Point defects in crystals that contain silicon: change in volume per atom, distance to the site's neighbours and maximum gap near the Fermi level

This screening covers 13 point defects in crystals that contain silicon. For each crystal, the change in volume per atom, distance to the site's neighbours and maximum gap near the Fermi level were computed at the PBEsol level using VASP 6.6.1.

| crystal | crystal structure | defect | change in volume (%) | mean distance to neighbours (Å) | max. gap near the Fermi level (eV) |
|---|---|---|---|---|---|
| SiGe | P3m1 | Sb-doped, cell of 24 atoms | 1.737 | 2.5831 | 0.3 |
| Li2SiO3 | Cmc2_1 | Al-doped, cell of 36 atoms | 1.022 | 1.7600 | 5.0 |
| Si | diamond | Ga-doped, cell of 54 atoms | 0.223 | 2.3747 | 0.4 |
| NiSi3P4 | I-42m | Co-doped, cell of 32 atoms | −0.151 | 2.1097 | 0.2 |
| RuSi | P2_13 | As-doped, cell of 32 atoms | 0.824 | 2.7392 | 0.2 |
| SiGeN2O | Cc | 16.7% Ga | 2.699 | 1.8686 | 3.5 |
| TiNiSi | half-Heusler | 25% Co | 0.137 | 2.3694 | 0.7 |
| Si9Ge | I-4 | B-doped, cell of 30 atoms | −3.131 | 2.0525 | 0.3 |
| VCoSi | I-4m2 | 25% Ni, −1% biaxial strain in the (001) plane | 0.418 | 2.3294 | 0.6 |
| SiSn | zinc blende | B-doped, cell of 32 atoms | −4.820 | 2.0831 | 0.3 |
| ZnSiO3 | R32 | Cu-doped, cell of 40 atoms | −0.220 | 1.9647 | 2.2 |
| Zr3SiO8 | Cmmm | Sb-doped, cell of 24 atoms | 0.495 | 2.1198 | 0.9 |
| Si5Ge | P2/m | Al-doped, cell of 24 atoms | 0.577 | 2.4335 | 0.2 |

Crystals with a larger distance to the site's neighbours tend to have a smaller maximum gap near the Fermi level. The trend is not strict. Compare Ga-doped Si with Co-doped NiSi3P4. The distance to the site's neighbours is 2.3747 Å for Ga-doped Si and 2.1097 Å for Co-doped NiSi3P4. The maximum gap near the Fermi level, however, is 0.4 eV for Ga-doped Si and 0.2 eV for Co-doped NiSi3P4, so that of Ga-doped Si is larger. The 4 crystals that contain oxygen have a mean maximum gap near the Fermi level of 2.9 eV. For the others, the mean is 0.4 eV.